We use VASP to calculate, with r2SCAN+D3(BJ), the band gaps of 13 crystals that contain sulfur. The table collects the results. Before these calculations, we relax the crystal structures with PBEsol. The column of mean atomic mass needs no calculation. We read it off the formula.

```
crystal         structure  band gap (eV)  mean atomic mass (u)
NaBiS2               R-3m          1.853                  74.0
Ge2Se3S                C2          1.829                  69.0
SnSeS                  P1          1.758                  76.6
Ba5In4Te4S7          Imm2          1.724                  94.0
GaCdBiS4              I-4          1.640                  74.2
Bi2SCl2O            P-4m2          1.574                  89.5
Al2GaInSe2S4           Pm          1.188                  52.5
Cd2SeS                R3m          1.178                  84.0
GaAgSeS        I2_12_12_1          1.081                  72.2
Hg8SeS7              P3m1          0.000                 119.3
HgS           zinc blende          0.000                 116.3
HgS                P3_121          0.000                 116.3
Hg4Se3S                Pm          0.000                 133.9
```

The band gap and the mean atomic mass mostly move in opposite directions in this table. Ba5In4Te4S7 and GaAgSeS break the tendency. The band gap is larger for Ba5In4Te4S7 (1.724 eV, against 1.081 eV), while the mean atomic mass is higher for Ba5In4Te4S7 (94.0 u, against 72.2 u). Splitting the table, we find a mean band gap of 0.000 eV among the 4 crystals that contain mercury and 1.536 eV among the remaining ones.

Calculations of this kind do not tell us whether all of these crystals can be made. Some of them exist only on paper.